Films with (11-20) faces and their surface energy, work function and mean nearest-neighbour distance

For each of 10 films with (11-20) faces, the surface energy, work function and mean nearest-neighbour distance were calculated using PBE as implemented in VASP, and the results are collected in the following table.

\begin{tabular}{lrrrrr}
\hline
crystal & crystal structure & film & surface energy (J/m²) & work function (eV) & mean nearest-neighbour distance (Å) \\
\hline
ZrHfC2(11-20) & R-3m & 6.6 Å & 3.28 & 3.2 & 2.170 \\
MgHf(11-20) & WC type & 9.1 Å & 1.27 & 3.5 & 2.950 \\
WMoN2(11-20) & P3m1 & 4.4 Å & 1.29 & 3.6 & 1.970 \\
CdHg(11-20) & R-3m & 3.5 Å & 0.29 & 3.8 & 3.073 \\
TaNbN2(11-20) & P-6m2 & 6.0 Å & 2.45 & 3.9 & 2.070 \\
NbN(11-20) & WC type & 14.8 Å & 2.85 & 4.1 & 2.189 \\
FePd(11-20) & R-3m & 9.5 Å & 1.62 & 4.3 & 2.573 \\
TiMoCS(11-20) & P-6m2 & 6.4 Å & 1.60 & 4.6 & 2.130 \\
InAuSb2(11-20) & R3m & 9.0 Å & 0.31 & 4.7 & 2.718 \\
CoNiPt2Si2(11-20) & R3m & 7.7 Å & 1.84 & 5.0 & 2.295 \\
\hline
\end{tabular}

The work function and the mean nearest-neighbour distance do not appear to be correlated in any obvious way for these crystals. CoNiPt2Si2(11-20) shows the largest work function of all entries, 5.0 eV. At the other end of the range lies ZrHfC2(11-20), with 3.2 eV.